Films that contain strontium with their computed band gap, mean nearest-neighbour distance and work function

For 11 films that contain strontium, the table gives the band gap, mean nearest-neighbour distance and work function. These are calculated values, obtained with PBEsol in VASP 6.6.1.

| crystal | crystal structure | film | band gap (eV) | mean nearest-neighbour distance (Å) | work function (eV) |
|---|---|---|---|---|---|
| SrNi2Ge2(100) | I4/mmm | 6.2 Å | 0.0 | 2.46 | 3.65 |
| SrLaPd4As4(010) | C2/m | 8.6 Å | 0.0 | 2.60 | 3.89 |
| SrCaCuO4(001) | – | 12 Å, Ca at the surface | 0.0 | 2.06 | 4.52 |
| SrMn2P2(11-20) | P-3m1 | 7.5 Å | 0.0 | 2.38 | 3.34 |
| Sr5Al3Ga5In2(11-20) | – | 11 Å, In at the surface | 0.0 | 2.82 | 3.84 |
| SrPd2As2(100) | I4/mmm | 4.4 Å | 0.0 | 2.55 | 3.86 |
| Sr2AgPtAs2(11-20) | P-6m2 | 4.3 Å | 0.0 | 2.64 | 3.49 |
| SrCaCuO3(001) | – | 12 Å, Sr at the surface | 0.0 | 2.08 | 2.06 |
| SrB6(110) | Pm-3m | 11.8 Å | 0.0 | 1.87 | 4.95 |
| SrPd2Ge2(100) | I4/mmm | 8.7 Å | 0.0 | 2.61 | 3.87 |
| SrIn2P2(11-20) | P6_3/mmc | 6.1 Å | 0.0 | 2.60 | 4.00 |

In this table the work function and the mean nearest-neighbour distance show no clear relation to each other. The mean nearest-neighbour distance spans a range from 1.87 Å for SrB6(110) up to 2.82 Å for Sr5Al3Ga5In2(11-20), which mark the smallest and largest values in the set.